## Crystals of two elements: mean nearest-neighbour distance and Fermi velocity

The table lists the mean nearest-neighbour distance and Fermi velocity of 16 crystals of two elements, calculated with SCAN in GPAW. Mean atomic masses are derived from the formulae and do not result from the calculations.

```
crystal,mean nearest-neighbour distance (Å),mean atomic mass (u),mean Fermi velocity (×10⁵ m/s)
TiRh (CsCl type),2.67,75.39,3.6
NiSe (NiAs type),2.48,68.83,4.2
NbN (NiAs type),2.23,53.46,4.4
ZrHf (R-3m),3.16,134.86,4.7
HfRh3 (Cu3Au type),2.76,121.81,4.8
LaMg3 (Fm-3m),3.25,52.96,5.9
SrGa2 (P6/mmm),2.81,75.69,6.0
VMn (CsCl type),2.48,52.94,6.3
CuPt (R-3m),2.63,129.31,8.1
LuAu (CsCl type),3.00,185.97,8.3
ReO3 (ReO3 type),1.87,58.55,8.9
SiGe (NiAs type),2.61,50.36,11.6
GaSb (P4/mmm),3.18,95.74,11.7
MgAl (R-3m),2.96,25.64,11.9
GaP (P4/mmm),2.75,50.35,12.1
SnSb (rock salt),3.06,120.23,13.7
```

SnSb has the highest Fermi velocity in the table (13.7 ×10⁵ m/s), and TiRh has the lowest Fermi velocity (3.6 ×10⁵ m/s). Fermi velocity varies independently of mean nearest-neighbour distance across the listed crystals, as far as the table shows. Despite similar mean nearest-neighbour distance (2.76 Å for HfRh3, 2.75 Å for GaP), the Fermi velocity differs markedly: 4.8 ×10⁵ m/s against 12.1 ×10⁵ m/s.